Each row gives the calculated substitution energy and distance to the site's neighbours of one of 7 oxygen-doped crystals (SevenNet-l3i5, SevenNet).

```
crystal  crystal structure                     defect  substitution energy (eV)  mean distance to neighbours (Å)
Si3N4                 P31c  O-doped, cell of 28 atoms                    -0.656                             1.80
Zr3CN                  R3c  O-doped, cell of 30 atoms                    -3.081                             2.32
Hf2HC                 R-3m  O-doped, cell of 28 atoms                    -2.107                             2.33
Sc3InN4               Fmmm  O-doped, cell of 32 atoms                    -2.843                             2.33
Hf2CN                 R-3m  O-doped, cell of 28 atoms                    -1.353                             2.36
YSc2N3                Cmcm  O-doped, cell of 24 atoms                    -3.123                             2.37
Na3N                P6/mmm  O-doped, cell of 32 atoms                    -4.029                             2.55
```

Crystals with a higher substitution energy mostly have a smaller distance to the site's neighbours. The trend fails for O-doped Hf2CN against O-doped Zr3CN. With the higher substitution energy (-1.353 eV against -3.081 eV), O-doped Hf2CN has the larger distance to the site's neighbours (2.36 Å against 2.32 Å). Of all entries, O-doped Si3N4 has the highest substitution energy, at -0.656 eV, while O-doped Na3N has the lowest, at -4.029 eV.